The table lists 10 crystals of space group Pmm2 that contain arsenic with their band gap and formation energy, calculated with LDA in VASP. The band gaps obtained with LDA are usually underestimated relative to measurement.

| crystal | band gap (eV) | formation energy (eV/atom) |
|---|---|---|
| Al2In2AsP3 | 1.26 | −0.379 |
| AlInAsP | 1.05 | −0.359 |
| AlGaIn2As4 | 0.28 | −0.281 |
| Ga6Sb2As3P | 0.22 | −0.232 |
| AlGaIn2SbAs3 | 0.17 | −0.228 |
| AlTlAsP | 0.15 | −0.155 |
| Ge2SnAs | 0.00 | 0.139 |
| AlGaIn2Sb2As2 | 0.00 | −0.161 |
| Ru2AsTe | 0.00 | 0.088 |
| Ru2AsSe | 0.00 | 0.081 |

The formation energy of Ge2SnAs, 0.139 eV/atom, is the highest formation energy in the table. At the other end stands Al2In2AsP3 with −0.379 eV/atom. As a rule, the formation energy falls as the band gap rises in this table. An exception is AlTlAsP: its band gap is larger than that of AlGaIn2Sb2As2 (0.15 eV against 0.00 eV), yet its formation energy is higher (−0.155 eV/atom against −0.161 eV/atom). A mean formation energy of −0.261 eV/atom is found for the 6 crystals that contain aluminium, against 0.019 eV/atom for the rest.